Table of band gap and effective hole mass for crystals that contain lithium

This file holds band gap and effective hole mass for 12 crystals that contain lithium. The values come from LDA calculations run in GPAW. Before these calculations, all structures had been relaxed with PBEsol. Mean atomic mass comes from the chemical formula, not from the calculations.

| crystal | structure | band gap (eV) | mean atomic mass (u) | hole mass (mₑ) |
|---|---|---|---|---|
| KLiHgTe2 | I-4m2 | 0.434 | 100 | 0.129 |
| Li2AlGaTe4 | I-4 | 1.728 | 78 | 0.373 |
| CsLiSe2 | P6_3/mmc | 0.946 | 74 | 0.973 |
| Li2Ga2TeSe3 | C2 | 1.864 | 65 | 0.393 |
| Li2PbO3 | Cmc2_1 | 1.072 | 45 | 1.564 |
| Li8Te3O | Pm-3m | 1.417 | 38 | 0.608 |
| Li3BiO4 | Pmn2_1 | 1.298 | 37 | 1.039 |
| Li3SbO4 | Pmn2_1 | 2.696 | 26 | 1.158 |
| LiSiBS4 | I-4 | 3.299 | 25 | 0.599 |
| Li4SnO4 | Cmcm | 2.684 | 23 | 1.438 |
| LiClO4 | P4_2/nmc | 5.416 | 18 | 2.516 |
| LiAlO2 | P4_12_12 | 4.631 | 16 | 2.502 |

Among these crystals, the effective hole mass of LiClO4 is largest, at 2.516 mₑ. The effective hole mass of KLiHgTe2 is smallest, at 0.129 mₑ. Sorting by mean atomic mass roughly reverses the order by effective hole mass. Crystals with a higher mean atomic mass mostly have a smaller effective hole mass.

Compare Li2PbO3 and LiSiBS4. Li2PbO3 has the higher mean atomic mass, 45 u against 25 u. But its effective hole mass is larger, 1.564 mₑ against 0.599 mₑ. Mean effective hole mass: 0.376 mₑ for the 4 crystals that contain tellurium, 1.474 mₑ for the others.

These calculations do not show whether all of these crystals can be made. Some exist only on paper.